For 8 crystals of space group P3m1, the effective hole mass and minimum direct gap were calculated with PBE+rVV10L using VASP 6.6.1, and the results are given below. Relaxed structures from PBE+D3(BJ) served as input for the calculations reported here. The column for the mean atomic mass is derived from the chemical formula of each crystal.

```
crystal    hole mass (mₑ)  minimum direct gap (eV)  mean atomic mass (u)
WMoTe2Se2           1.026                     1.21                   115
GaIn3Se3S           0.138                     0.40                    85
Ga4TeSe3            0.145                     0.45                    80
Ga3InSe4            0.158                     0.50                    80
SiPbN2              0.433                     1.23                    66
Al4Se3S             0.451                     2.18                    47
LiAsO2              0.447                     2.30                    28
LiPO2               0.509                     2.21                    17
```

The effective hole mass ranges from 0.138 mₑ for GaIn3Se3S to 1.026 mₑ for WMoTe2Se2. A tendency is seen for the effective hole mass to be larger where the minimum direct gap is larger.

Against this tendency, the effective hole mass of LiAsO2 (0.447 mₑ) is smaller than that of WMoTe2Se2 (1.026 mₑ), even though the minimum direct gap of LiAsO2 (2.30 eV) is larger than that of WMoTe2Se2 (1.21 eV). The 3 crystals that contain gallium have a mean effective hole mass of 0.147 mₑ, the remaining ones a mean of 0.573 mₑ. A similar minimum direct gap does not imply a similar effective hole mass, as seen for WMoTe2Se2 (1.21 eV, 1.026 mₑ) and SiPbN2 (1.23 eV, 0.433 mₑ).